## Computed mean nearest-neighbour distance, shear modulus and minimum optical phonon frequency, crystals that contain cobalt

Calculations with EAM in LAMMPS gave the mean nearest-neighbour distance, shear modulus and minimum optical phonon frequency shown below for 14 crystals that contain cobalt.

| crystal | mean nearest-neighbour distance (Å) | shear modulus (GPa) | min. optical phonon at Γ (cm⁻¹) |
|---|---|---|---|
| FeCo6Pt (P4/mmm) | 2.507 | 50.2 | 113.70 |
| Co3Pd2 (P-3m1) | 2.546 | 59.3 | 34.95 |
| CoCu3 (Pmm2) | 2.526 | 53.0 | 104.94 |
| TiTaCo (P3m1) | 2.668 | 30.3 | 70.52 |
| Co2NiPd (P-6m2) | 2.514 | 60.7 | 79.46 |
| CoMo3 (P4/mmm) | 2.684 | 98.5 | 136.61 |
| Fe3Co7 (Amm2) | 2.506 | 50.9 | 59.98 |
| AlCoNiPt (Pmmm) | 2.620 | 46.2 | 130.74 |
| Fe2Co2Pd3 (I4mm) | 2.554 | 54.8 | 78.45 |
| CoNiPt (I4mm) | 2.498 | 56.4 | 127.14 |
| Zr4CoAg (I422) | 2.788 | 14.6 | 75.42 |
| FeCoPt (P3m1) | 2.528 | 48.4 | 75.55 |
| Zr2Co3Ni (R-3m) | 2.581 | 64.4 | 108.27 |
| Ti2TaCo8W (R3m) | 2.527 | 72.6 | 58.25 |

CoMo3 has the highest minimum optical phonon frequency in the table, 136.61 cm⁻¹, and Co3Pd2 the lowest, 34.95 cm⁻¹. Sorting by shear modulus gives no clear ordering of the minimum optical phonon frequency. FeCo6Pt and Fe3Co7 have nearly the same shear modulus (50.2 GPa and 50.9 GPa) but clearly different minimum optical phonon frequencies (113.70 cm⁻¹ and 59.98 cm⁻¹). The 3 crystals that contain palladium have a mean minimum optical phonon frequency of 64.29 cm⁻¹. The others average 96.47 cm⁻¹.